# Table of Poisson's ratio, bulk modulus and formation energy for crystals of space group Amm2 that contain silicon

Below are calculated Poisson's ratio, bulk modulus and formation energy for 9 crystals of space group Amm2 that contain silicon. Method: PET-OMat-S, program: UPET.

```
crystal,Poisson's ratio,bulk modulus (GPa),formation energy (eV/atom)
Si5Ge3,0.2043,73.82,0.02
Ti3VSi8,0.2247,135.60,-0.49
Ti2VSi3,0.2861,144.67,-0.49
Pd5IrSi2Ge,0.3720,167.95,-0.57
PdPtSi,0.3786,184.23,-0.67
Pd2Pt3RuSi3,0.3496,193.92,-0.61
WMoSi3Ge,0.1988,196.21,-0.29
Ni3Pd2RuSi3,0.3391,197.16,-0.57
MnWSi2,0.3319,199.37,-0.08
```

Crystals with a higher Poisson's ratio mostly have a lower formation energy, though not in every case. Compare MnWSi2 and Ti3VSi8: MnWSi2 has a Poisson's ratio of 0.3319 and Ti3VSi8 one of 0.2247, so MnWSi2 has the higher Poisson's ratio. Its formation energy is higher, though: -0.08 eV/atom for MnWSi2, -0.49 eV/atom for Ti3VSi8. Si5Ge3 has the highest formation energy in the table at 0.02 eV/atom, and PdPtSi the lowest at -0.67 eV/atom. The 4 crystals that contain palladium have a mean formation energy of -0.60 eV/atom, the others one of -0.27 eV/atom.